# Minimum direct gap, electron affinity and ionisation energy of single layers

Let's look at 10 single layers. We use VASP with HSEsol to calculate their minimum direct gap, electron affinity and ionisation energy, and the table sums them up. The geometry comes from another method: we relax each crystal structure with PBEsol before computing anything else.

```
crystal     minimum direct gap (eV)  electron affinity (eV)  ionisation energy (eV)
Zr3SnS8                        0.77                     6.3                   7.107
Hf3SnS8                        0.84                     6.3                   7.098
Ti3SnS8                        0.42                     6.1                   6.527
ZrHf4SnS12                     1.51                     5.5                   7.043
GeSnSe2S2                      1.27                     5.5                   6.573
SiSnSe2S2                      1.32                     5.4                   6.638
GaInS2                         3.12                     4.0                   6.946
SnO                            3.61                     2.8                   6.079
KI                             5.08                     1.5                   6.560
RbI                            4.97                     1.4                   6.411
```

Electron affinity and ionisation energy tend to move together here: a larger electron affinity usually comes with a higher ionisation energy. Not every pair follows it. Ti3SnS8 has an electron affinity of 6.1 eV and GaInS2 one of 4.0 eV, but the ionisation energy of Ti3SnS8 is 6.527 eV, which is lower than the 6.946 eV of GaInS2. Of all these crystals, SnO shows the lowest ionisation energy at 6.079 eV, while Zr3SnS8 reaches 7.107 eV, the highest ionisation energy here. If we split the table, the 7 crystals that contain sulfur average 6.847 eV in ionisation energy, while the rest average 6.350 eV.